For 12 crystals of space group Cm, the mean nearest-neighbour distance and band gap were calculated with r2SCAN in the unnamed code and collected in the table below. The mean atomic mass in the table was not a result of the calculations but followed from the formula.

| crystal | mean atomic mass (u) | mean nearest-neighbour distance (Å) | band gap (eV) |
|---|---|---|---|
| CrPd3Pt | 113.3 | 2.734 | 0.00 |
| ZrHf3Pb8 | 190.4 | 3.084 | 0.00 |
| TiNbSiGe | 60.4 | 2.574 | 0.00 |
| Cd2Hg3Te3Se2 | 136.7 | 2.722 | 0.00 |
| Co5Pd3Si8 | 52.4 | 2.280 | 0.00 |
| Al2Ga3InSb6 | 92.4 | 2.672 | 0.39 |
| ZnCdHg4S6 | 97.7 | 2.462 | 0.42 |
| Zn2AlAgSe3S | 66.8 | 2.369 | 1.84 |
| Cs4GeSnICl11 | 68.9 | 2.694 | 2.06 |
| Mg5HgSe2S4 | 50.7 | 2.483 | 2.07 |
| BaSr3CaO5 | 52.0 | 2.476 | 3.11 |
| Sc2AlGaO6 | 28.3 | 1.920 | 3.44 |

With almost equal mean atomic masses, 52.4 u for Co5Pd3Si8 and 52.0 u for BaSr3CaO5, the two crystals still differed clearly in band gap: 0.00 eV against 3.11 eV. Where the mean atomic mass was higher, the band gap was mostly smaller. ZnCdHg4S6 and TiNbSiGe did not fit this. The mean atomic mass of ZnCdHg4S6 was higher (97.7 u against 60.4 u), but its band gap, 0.42 eV, was larger than the 0.00 eV of TiNbSiGe.